The table below covers 16 point defects in crystals that contain nitrogen. Its columns give the defect formation energy and maximum shift of a host atom. None of these values was measured. They come from LDA calculations in VASP 6.6.1.

\begin{tabular}{lrrrr}
\hline
crystal & crystal structure & defect & defect formation energy (eV) & max. shift of a host atom (Å) \\
\hline
NbAlN2 & R-3m & Nb vacancy, cell of 27 atoms & 3.116 & 0.08 \\
YSc2AlN4 & P2/m & N vacancy (next to 1 Al, 3 Sc and 2 Y), cell of 31 atoms & 3.725 & 0.15 \\
ScAl2Ga3N6 & P3m1 & Al vacancy (site 2 of 2), cell of 35 atoms & 10.089 & 0.33 \\
YSc4InN6 & Cmmm & N vacancy (site 2 of 4), cell of 23 atoms & 2.299 & 0.10 \\
Ga3InAs2N2 & Amm2 & Ga vacancy (site 1 of 2), cell of 31 atoms & 0.516 & 0.43 \\
Ge2SiN4 & P2\_1/m & Si vacancy, cell of 27 atoms & 12.388 & 0.28 \\
ZrSi5N8 & I-4 & N vacancy (next to 2 Si), cell of 27 atoms & 3.246 & 0.33 \\
GaAl3N4 & P-43m & H interstitial, cell of 33 atoms & 2.939 & 0.21 \\
Si9Ge3N16 & P1 & N vacancy (site 8 of 16), cell of 27 atoms & 6.008 & 0.28 \\
ScAlInN3 & P3m1 & Al vacancy, cell of 23 atoms & 7.845 & 0.17 \\
TaNbCN & R3m & B interstitial, cell of 29 atoms & 3.715 & 1.44 \\
ZrTiN2 & R-3m & Zr-on-Ti antisite, cell of 28 atoms & 0.155 & 0.06 \\
Al5BP2N4 & P3m1 & Al-on-P antisite (3-fold site), cell of 36 atoms & 2.473 & 0.23 \\
WMoN2 & P3m1 & Mo vacancy (site 2 of 2), cell of 31 atoms & 0.181 & 0.10 \\
HfWN & P31m & N vacancy (site 1 of 2), cell of 26 atoms & 3.856 & 0.03 \\
AlInSbN & R3m & Al-on-Sb antisite, cell of 28 atoms & 0.385 & 0.64 \\
\hline
\end{tabular}

The maximum shift of a host atom spans a range from 0.03 Å for the N vacancy in HfWN to 1.44 Å for the B interstitial in TaNbCN. In this table, the defect formation energy and the maximum shift of a host atom show no clear relation. The defect energies are for neutral defects, with atoms exchanged with the pure elements.